## A table of minimum direct gaps for crystals of four elements

We calculated the minimum direct gaps of 10 crystals of four elements with BLYP, using SIESTA, and collected the results in the table. The structures used here come from an earlier relaxation with PBEsol, a different method. The mean atomic mass is not a calculated result. It follows directly from the formula.

```
crystal     structure  minimum direct gap (eV)  mean atomic mass (u)
TiMnRhGe        F-43m                     0.18                  69.6
CaTiCo2O6         R32                     0.35                  30.2
BaCdPF         P4/nmm                     1.16                  74.9
Li2NbBiO6         R-3                     1.64                  41.2
MgZnIn4O8       F-43m                     1.72                  48.4
MgCdSeS          P3m1                     1.92                  61.9
GaInBi2O6       P-6m2                     2.01                  69.8
BaSr2Ti3O9       Cmmm                     2.09                  40.0
ScNbPb2O6        Amm2                     2.73                  64.8
La2ScAlO6         R-3                     4.41                  44.6
```

The minimum direct gap ranges from 0.18 eV for TiMnRhGe up to 4.41 eV for La2ScAlO6. Knowing the minimum direct gap of a crystal here tells you little about its mean atomic mass.